Below are 12 crystals of space group Pmc2_1 with their density and volume per atom. The values come from PET-OMat-S+D3(BJ) calculations in UPET. The mean atomic mass needs no calculation beyond the formula itself.

```
crystal	density (g/cm³)	mean atomic mass (u)	volume per atom (Å³)
W2TeSe3	9.5	122.0	21.264
SrH4O3	3.1	17.5	9.354
Sn2SeS3	4.9	68.8	23.533
GaInN2	6.5	53.1	13.498
SeO2	4.2	37.0	14.612
ZnCdSe2	5.5	83.9	25.545
Bi2SeSCl2	6.2	100.0	26.803
GaInP2	4.5	61.6	22.753
GaInSb2	5.6	107.0	31.828
TeO2	5.8	53.2	15.280
W2Se3S	9.1	106.1	19.403
GaInAs2	5.4	83.6	25.647
```

Of all the entries, GaInSb2 has the largest volume per atom, at 31.828 Å³. The smallest is that of SrH4O3, at 9.354 Å³. Crystals with a higher mean atomic mass mostly have a larger volume per atom as well.

W2TeSe3 and GaInAs2 go against this: W2TeSe3 has the higher mean atomic mass (122.0 u against 83.6 u), yet its volume per atom is smaller (21.264 Å³ against 25.647 Å³). W2Se3S and Sn2SeS3 are a further exception. W2Se3S has the higher mean atomic mass (106.1 u against 68.8 u), yet its volume per atom of 19.403 Å³ is smaller than that of Sn2SeS3, which is 23.533 Å³.